The table gives the Fermi velocity and density of states near the Fermi level calculated for 12 crystals that contain copper. The calculations were performed with CP2K 2026.2 at the PBE level. The crystal structures had been relaxed beforehand with r2SCAN. No calculation is involved in the mean atomic mass, which is fixed by the formula of each compound.

```
crystal,structure,mean atomic mass (u),mean Fermi velocity (×10⁵ m/s),DOS within 0.2 eV of the Fermi level (states/eV per atom)
ZrAlCu2,Heusler,61.3,7.3,0.31
AlCu2Ru,Heusler,63.8,3.8,0.62
SrGaCu2,R-3m,71.1,6.3,0.48
Al2CuIr,P4/mmm,77.4,7.0,0.27
AlCu2Pt,Heusler,87.3,10.2,0.32
TiTaCu2,Heusler,89.0,2.1,1.15
GaCuTe2,R-3m,97.1,6.9,0.60
InCuPd2,P-6m2,97.8,6.2,0.42
InCuAg2,P-6m2,98.5,10.6,0.27
Ga2CuIr,P4/mmm,98.8,4.4,0.37
TiCuRuW,P4mm,99.1,3.8,0.46
In2CuIr,P4/mmm,121.4,4.3,0.54
```

Of all entries, InCuAg2 shows the highest Fermi velocity (10.6 ×10⁵ m/s) and TiTaCu2 the lowest (2.1 ×10⁵ m/s). On the whole, crystals with a higher Fermi velocity are found to have a lower density of states near the Fermi level. An exception is found for GaCuTe2 and Ga2CuIr. The Fermi velocity of GaCuTe2 is higher (6.9 ×10⁵ m/s against 4.4 ×10⁵ m/s), yet its density of states near the Fermi level is higher (0.60 states/eV per atom against 0.37 states/eV per atom). Down the group, the Fermi velocity decreases monotonically: Al2CuIr 7.0 ×10⁵ m/s, Ga2CuIr 4.4 ×10⁵ m/s, In2CuIr 4.3 ×10⁵ m/s.